**Results for crystals that contain aluminium: basal-plane phonon-limited electron mobility at 300 K, shear modulus and phonon-limited hole mobility at 300 K**

The table below lists the basal-plane phonon-limited electron mobility at 300 K, shear modulus and phonon-limited hole mobility at 300 K of 8 crystals that contain aluminium, which I calculated with r2SCAN in VASP 6.6.1. Mobilities combine HSE06 bands (VASP) with GGA electron–phonon couplings (Quantum ESPRESSO). I have included the mean atomic mass, but it was not calculated in the same sense as the other columns. It comes from the formula alone.

```
crystal   structure  basal-plane phonon-limited electron mobility at 300 K (cm²/(V s))  shear modulus (GPa)  hole mobility at 300 K (cm²/(V s))  mean atomic mass (u)
AlGa2Sb3      I-4m2                                                              13454                33.75                               758.9                    89
Al3SbAs2      I-4m2                                                                425                40.08                               569.0                    59
AlGa2As3      I-4m2                                                               5043                46.30                               310.6                    65
Al2GaAs3      I-4m2                                                                400                46.18                               244.8                    58
AlGa2P3        P3m1                                                                324                55.71                               184.1                    43
AlGa2P3       I-4m2                                                                301                54.51                               180.9                    43
AlCdAsSe        R3m                                                               1198                28.40                               140.8                    73
AlSiCN         P3m1                                                                372               158.53                                80.8                    20
```

As a rough rule, the higher the shear modulus, the lower the mean atomic mass, with some exceptions. Compare AlGa2Sb3 and AlCdAsSe. The shear modulus is 33.75 GPa for AlGa2Sb3 and 28.40 GPa for AlCdAsSe, the mean atomic mass 89 u and 73 u. Here the crystal with the higher shear modulus has the higher mean atomic mass, contrary to the trend. Splitting the table into the 4 crystals that contain arsenic and the rest, I find mean values of shear modulus of 40.24 GPa and 75.62 GPa. Of the crystals in the table, AlSiCN has the highest shear modulus (158.53 GPa) and AlCdAsSe the lowest (28.40 GPa). I find a fall in shear modulus at each step of AlGa2P3 (I-4m2) 54.51 GPa, AlGa2As3 46.30 GPa, AlGa2Sb3 33.75 GPa, where one element is replaced by the one below it in the group.